Using VASP 6.6.1 with PBE, we calculated the defect formation energy and outward shift of the neighbours of 10 point defects in crystals that contain ruthenium. The table summarizes the values.

| crystal | crystal structure | defect | defect formation energy (eV) | mean outward shift of neighbours (Å) |
|---|---|---|---|---|
| RuGe | P2_13 | Ru vacancy, cell of 31 atoms | 0.128 | −0.06 |
| Al2NiRu | P4/mmm | Ru-on-Ni antisite, cell of 32 atoms | 0.212 | 0.01 |
| RuWN2 | P3m1 | N vacancy (next to 1 Ru and 3 W), cell of 35 atoms | 0.789 | −0.10 |
| Al6Cu2Ru | P-3m1 | Cu vacancy, cell of 35 atoms | 0.955 | −0.07 |
| BaRu2As2 | I4/mmm | Ru vacancy, cell of 24 atoms | 1.042 | −0.14 |
| AlRhRu | I4mm | Rh vacancy, cell of 26 atoms | 1.728 | −0.01 |
| RuP2 | Pnnm | P vacancy, cell of 23 atoms | 2.375 | 0.18 |
| RuSbAs | Pmn2_1 | Sb vacancy, −1% biaxial strain in the (010) plane, cell of 23 atoms | 2.437 | 0.15 |
| TiIr2RuO8 | Cmm2 | Ir vacancy (site 2 of 2), cell of 23 atoms | 2.550 | 0.16 |
| RuOsAs4 | P2/m | As vacancy (next to 1 As, 2 Os and 1 Ru), cell of 23 atoms | 3.291 | 0.17 |

The outward shift of the neighbours and the defect formation energy mostly move in the same direction. A crystal with a larger outward shift of the neighbours usually also has a higher defect formation energy. Comparing the Ru vacancy in RuGe with the Ru vacancy in BaRu2As2 shows an exception. The outward shift of the neighbours of the Ru vacancy in RuGe is larger (−0.06 Å against −0.14 Å), while its defect formation energy is lower (0.128 eV against 1.042 eV). The largest outward shift of the neighbours in the table belongs to the P vacancy in RuP2 (0.18 Å), and the smallest belongs to the Ru vacancy in BaRu2As2 (−0.14 Å). The defects are neutral, and their energies are given for atoms exchanged with the pure elements.